Calculated volumes per atom for crystals that contain lithium

10 crystals that contain lithium were calculated with PBEsol in ABINIT. The table gives their volumes per atom. Mean atomic mass needs no calculation. The formula fixes it.

```
crystal               volume per atom (Å³)  mean atomic mass (u)
Li4HN (I4_1/a)                        9.47                     7
Li8SO3 (Pm-3m)                        9.71                    11
Li3AsO4 (Pmn2_1)                     10.41                    20
LiTaO3 (R3c)                         10.44                    47
Li2TiGeO5 (P4/nmm)                   10.70                    24
Li2H4BrClO2 (P2_1/m)                 11.55                    17
Li3BiO4 (Pmn2_1)                     11.91                    37
Li2GeC (P6_3/mmc)                    12.54                    25
LiV2BiO7 (C2)                        13.75                    39
LiYInP2 (Pmmm)                       18.63                    55
```

LiYInP2 has the largest volume per atom in the table, 18.63 Å³, and Li4HN the smallest, 9.47 Å³. Where the volume per atom is larger, the mean atomic mass is usually higher too. Counterexample: Li2GeC, volume per atom 12.54 Å³, mean atomic mass 25 u, against LiTaO3, volume per atom 10.44 Å³, mean atomic mass 47 u. The volume per atom is larger for Li2GeC, the mean atomic mass lower. The volume per atom barely differs between Li3AsO4 (10.41 Å³) and LiTaO3 (10.44 Å³). The mean atomic mass does: 20 u against 47 u.